## Computed density of states near the Fermi level and work function in a set of films that contain phosphorus

The following values of density of states near the Fermi level and work function were obtained by calculation for 8 films that contain phosphorus. All calculations used PW91 as implemented in VASP 6.6.1. Structural relaxation had been carried out earlier with PBEsol, not with the method of these calculations.

| crystal | crystal structure | film | DOS within 0.2 eV of the Fermi level (states/eV per atom) | work function (eV) |
|---|---|---|---|---|
| CaCoNiP2(100) | I-4m2 | 7.7 Å | 0.586 | 3.9 |
| MnCoP(010) | Pnma | 6.8 Å | 0.684 | 4.6 |
| Ru2AsP(010) | Pmn2_1 | 16.9 Å | 0.747 | 4.6 |
| Pd3P(010) | Pnma | 3.7 Å | 0.773 | 4.6 |
| WP(11-20) | WC type | 9.6 Å | 0.720 | 4.8 |
| MoP(10-10) | NiAs type | 11.1 Å | 0.520 | 4.8 |
| Co2W2BP(010) | Pmn2_1 | 11.7 Å | 0.841 | 5.0 |
| Ta3Mo3P2N4(10-10) | – | 7 Å, P at the surface | 0.584 | 5.0 |

The density of states near the Fermi level ranges from 0.520 states/eV per atom for MoP(10-10) to 0.841 states/eV per atom for Co2W2BP(010). The density of states near the Fermi level does not follow the work function in any evident way here.